For 9 crystals that contain phosphorus, the table gives the densities of states near the Fermi level as calculated with LDA in FLEUR MaX-R8.1. The geometries come from an earlier relaxation with r2SCAN. Mean atomic masses are obtained from the formulas, independently of any calculation.

| crystal | structure | mean atomic mass (u) | DOS within 0.2 eV of the Fermi level (states/eV per atom) |
|---|---|---|---|
| Hg3P2 | Pn-3m | 132.7 | 0.44 |
| CuPbPF | P4/mmm | 80.2 | 0.21 |
| WMoAsP3 | Cm | 74.6 | 0.18 |
| CuSnPF | P4/mmm | 58.1 | 0.15 |
| GaNi5P | P4/mmm | 56.3 | 0.18 |
| MoP2 | Cmc2_1 | 52.6 | 0.17 |
| Zn3P2 | Pn-3m | 51.6 | 0.15 |
| AlInP2 | P4/mmm | 50.9 | 0.52 |
| Li4PbP2 | R-3m | 42.4 | 0.33 |

Sorting by the mean atomic mass does not give any clear pattern in the density of states near the Fermi level. Compare Zn3P2 and AlInP2: mean atomic mass 51.6 u and 50.9 u, density of states near the Fermi level 0.15 states/eV per atom and 0.52 states/eV per atom. The first pair is close, the second is not.